Point defects in crystals that contain manganese: maximum atomic spin moment, defect formation energy and gap between filled and empty levels

For 13 point defects in crystals that contain manganese, unnamed-code calculations at the r2SCAN level give the maximum atomic spin moment, defect formation energy and gap between filled and empty levels shown below.

| crystal | crystal structure | defect | max. spin moment of an atom (μB) | defect formation energy (eV) | gap between filled and empty levels (eV) |
|---|---|---|---|---|---|
| MnCr2O4 | spinel | Mn vacancy (site 2 of 2), cell of 27 atoms | 3.91 | 4.4 | 0.0 |
| MnNiO3 | R-3 | Mn vacancy, cell of 39 atoms | 2.44 | 8.5 | 0.0 |
| MnMoO4 | P2/c | Mn-on-Mo antisite, cell of 24 atoms | 3.49 | -0.3 | 0.0 |
| MgMnTeO6 | P312 | Mn interstitial, cell of 28 atoms | 2.57 | -0.1 | 0.0 |
| MnCO3 | R-3c | C vacancy, cell of 39 atoms | 4.27 | 5.1 | 0.0 |
| MnHO2 | P2_1/c | H vacancy, cell of 31 atoms | 3.24 | 1.5 | 0.2 |
| Mn2O3 | Ia-3 | Mn vacancy (site 1 of 2), cell of 39 atoms | 3.47 | -1.5 | 0.5 |
| MnNiHO3 | Cmc2_1 | Mn vacancy, cell of 23 atoms | 2.54 | 6.2 | 0.6 |
| Li4Nb3Mn3Te2O16 | Cm | Li vacancy (site 1 of 4), cell of 27 atoms | 4.06 | 2.3 | 0.8 |
| MnS | R-3m | S vacancy, cell of 27 atoms | 4.32 | 1.8 | 1.1 |
| Cs2MnTe2 | Ibam | Te vacancy, cell of 29 atoms | 4.50 | 3.8 | 1.4 |
| Rb2MnS2 | Ibam | H interstitial, cell of 31 atoms | 4.22 | 1.1 | 1.5 |
| MnAl2O4 | spinel | O vacancy, cell of 55 atoms | 4.00 | 6.4 | 2.6 |

Defect formation energy ranges from -1.5 eV for the Mn vacancy in Mn2O3 to 8.5 eV for the Mn vacancy in MnNiO3. Here defect formation energy says little about gap between filled and empty levels. The energies given are for neutral defects and for atoms exchanged with the pure elements.